For 13 crystals of space group P3m1 that contain phosphorus, the table gives the elastic constant C33, transverse speed of sound, longitudinal speed of sound and density as calculated with PBEsol in Quantum ESPRESSO.

```
crystal    C33 (GPa)  transverse speed of sound (km/s)  longitudinal speed of sound (km/s)  density (g/cm³)
AlBPN         393.44                               6.2                                10.4             3.01
AlBP2         303.19                               5.2                                 8.8             2.63
GaBPN         441.67                               5.2                                 8.6             4.45
GaBP2         311.40                               4.6                                 7.6             3.80
Al2PN         251.02                               4.5                                 8.3             2.75
Ga2BP3        238.76                               4.1                                 6.9             3.92
AlBSbP        225.08                               3.8                                 6.4             4.11
Al2InAsP2     143.96                               3.2                                 5.8             3.71
InBP2         260.20                               3.1                                 5.8             4.39
AlGaSbP       140.72                               2.9                                 5.2             4.28
GaIn2P3       141.03                               2.8                                 5.1             4.59
AlIn2AsP2     129.81                               2.8                                 5.1             4.45
In2AsP        118.06                               2.3                                 4.3             5.21
```

As a tendency, a higher elastic constant C33 is found together with a higher transverse speed of sound. Compared with InBP2, Ga2BP3 has the higher transverse speed of sound (4.1 km/s against 3.1 km/s), yet its elastic constant C33 is lower, at 238.76 GPa against 260.20 GPa. For AlBP2 303.19 GPa, GaBP2 311.40 GPa, InBP2 260.20 GPa, where only one element changes down a group, the elastic constant C33 rises at some steps and falls at others.